### Calculated formation energy and effective hole mass of crystals that contain gallium

This table summarizes formation energy and effective hole mass of 15 crystals that contain gallium, as computed at the PBEsol level with VASP.

| crystal | structure | formation energy (eV/atom) | hole mass (mₑ) |
|---|---|---|---|
| NaGaSi2O6 | C2/c | -2.552 | 2.961 |
| Al2Ga2SnO8 | C2/m | -2.361 | 3.008 |
| BaAlGaH2O3 | P-62c | -1.800 | 1.125 |
| Sc4GaN5 | R3m | -1.462 | 2.181 |
| Sc2AlGaN4 | I4/mmm | -1.344 | 0.377 |
| Sc2Al2GaN5 | R3m | -1.320 | 0.718 |
| ScGaN2 | Cm | -1.091 | 0.337 |
| Sc3Ga3In2N8 | Pm | -0.842 | 0.811 |
| Al2Ga9InN12 | P31m | -0.715 | 0.451 |
| GaCd2CuS4 | I-42m | -0.594 | 0.392 |
| Al4GaInAs2P4 | C2 | -0.437 | 0.260 |
| Al3GaIn2P6 | Cm | -0.400 | 0.254 |
| Zn3AlGaN4 | Cc | -0.368 | 1.046 |
| Al2GaB2P5 | R3m | -0.221 | 0.315 |
| Al2Ga3Sb5 | R3m | -0.109 | 0.067 |

Effective hole masses range from 0.067 mₑ for Al2Ga3Sb5 to 3.008 mₑ for Al2Ga2SnO8. Crystals with a higher formation energy tend to have a smaller effective hole mass.

An exception is Zn3AlGaN4, whose formation energy of -0.368 eV/atom exceeds that of ScGaN2 (-1.091 eV/atom), yet whose effective hole mass (1.046 mₑ) is larger than that of ScGaN2 (0.337 mₑ). On average, effective hole mass is 2.365 mₑ for the 3 crystals that contain oxygen and 0.601 mₑ for the rest.